## Table of minimum direct gaps for crystals that contain hafnium

For 10 crystals that contain hafnium, the minimum direct gaps were calculated with rev-vdW-DF2 using CP2K, and the results are collected in the following table. Structural relaxation was done separately, with r2SCAN+D3(BJ), before the properties were calculated. The mean atomic mass is not a result of the calculations. It follows directly from the chemical formula.

\begin{tabular}{lrr}
\hline
crystal & mean atomic mass (u) & minimum direct gap (eV) \\
\hline
HfS2 (CdI2 type) & 80.87 & 1.89 \\
ZrHf2TiBr4N4 (Fmm2) & 72.64 & 1.44 \\
Hf4SeS7 (P3m1) & 84.78 & 1.40 \\
Hf2Sn2Se5S3 (Cm) & 90.45 & 1.08 \\
HfPtS4 (P2/m) & 83.64 & 0.98 \\
Zr2HfSnS8 (Cm) & 61.34 & 0.93 \\
ZrHf3Se3S5 (Pm) & 85.33 & 0.86 \\
ZrHf2Se3S3 (P3m1) & 86.81 & 0.74 \\
HfSn3S8 (P-3m1) & 65.92 & 0.61 \\
Hf4TiSnS12 (P-1) & 70.29 & 0.39 \\
\hline
\end{tabular}

Among the crystals in the table, HfS2 has the largest minimum direct gap, at 1.89 eV, and Hf4TiSnS12 the smallest, at 0.39 eV. In this table, the mean atomic mass and the minimum direct gap show no clear relation to each other. The mean minimum direct gap is 0.75 eV among the 4 crystals that contain tin and 1.22 eV among those that do not.